Results for crystals of space group P4/nmm that contain oxygen: elastic constant C11, minimum optical phonon frequency and Young's modulus

This table covers 12 crystals of space group P4/nmm that contain oxygen. The elastic constant C11, minimum optical phonon frequency and Young's modulus shown for each were computed with PBEsol, and the runs were done in VASP.

```
crystal      C11 (GPa)  min. optical phonon at Γ (cm⁻¹)  Young's modulus (GPa)
Na2GaH4ClO4      50.84                               70                  42.22
Na2InH4ClO4      43.14                               54                  33.44
ZrSiO           337.43                              154                 298.26
KLaHfO4         184.25                               44                 116.51
Na2ScH4ClO4      41.33                               67                  33.30
YClO            170.26                               99                 101.99
NbNO5           408.89                              -94                 193.45
HfSiO           330.92                              108                 294.53
NbAsO5          249.46                              -71                 137.26
AgBiTeO         127.93                               42                  90.56
LaClO           145.06                              116                  98.99
RbLiO            77.91                               63                  27.84
```

The Young's modulus and the minimum optical phonon frequency do not show any clear connection across these crystals. The minimum optical phonon frequency spans from -94 cm⁻¹ for NbNO5 to 154 cm⁻¹ for ZrSiO.

The table lists imaginary phonon frequencies as negative numbers. A structure with any of these is not stable in the form shown.